# Project table of point defects in crystals that contain oxygen with maximum atomic spin moment and maximum gap near the Fermi level

This table holds the maximum atomic spin moment and maximum gap near the Fermi level for 12 point defects in crystals that contain oxygen. None of it is measured: the numbers were computed with WC, using Quantum ESPRESSO 7.5. The atomic positions and cell shapes used here were obtained earlier with PBEsol.

| crystal | crystal structure | defect | max. spin moment of an atom (μB) | max. gap near the Fermi level (eV) |
|---|---|---|---|---|
| AlFeBi2O6 | R3 | Ge-doped, cell of 40 atoms | 3.6 | 0.7 |
| Li2AlFeO4 | Pmn2_1 | Fe-on-Al antisite, cell of 32 atoms | 3.6 | 0.8 |
| Ta2O5 | Cmmm | 20% N | 0.7 | 0.8 |
| La2SO2 | P-3m1 | 25% As, +3% biaxial strain in the (0001) plane | 0.5 | 1.9 |
| Ca6PtO8 | Fm-3m | Li interstitial, cell of 31 atoms | 0.4 | 1.4 |
| Hf3GeO8 | P-4m2 | Hf vacancy (site 2 of 2), cell of 23 atoms | 0.4 | 3.2 |
| Si2N2O | Cmc2_1 | 25% P | 0.3 | 3.1 |
| LiCoO2 | R-3m | H interstitial, cell of 29 atoms | 0.3 | 0.7 |
| TiO2 | Pbcn | P-doped, cell of 24 atoms | 0.2 | 0.9 |
| SiO2 | C2 | 25% Sb | 0.2 | 3.3 |
| LiAlO2 | P3m1 | Pb-doped, cell of 36 atoms | 0.2 | 3.3 |
| HfO2 | P2_1/c | 12.5% F | 0.1 | 3.5 |

On the whole, the maximum atomic spin moment goes down as the maximum gap near the Fermi level goes up. Expect some exceptions. An exception to watch for is the Hf vacancy in Hf3GeO8. Its maximum gap near the Fermi level of 3.2 eV is above the 0.9 eV of P-doped TiO2, and still its maximum atomic spin moment (0.4 μB) is larger than that of P-doped TiO2 (0.2 μB). We see the same kind of break with La2SO2 with 25% As and the H interstitial in LiCoO2 too. For maximum gap near the Fermi level, La2SO2 with 25% As has 1.9 eV and the H interstitial in LiCoO2 has 0.7 eV, so the maximum gap near the Fermi level of La2SO2 with 25% As is larger. For maximum atomic spin moment, however, La2SO2 with 25% As has 0.5 μB and the H interstitial in LiCoO2 has 0.3 μB, which means the maximum atomic spin moment of La2SO2 with 25% As is larger.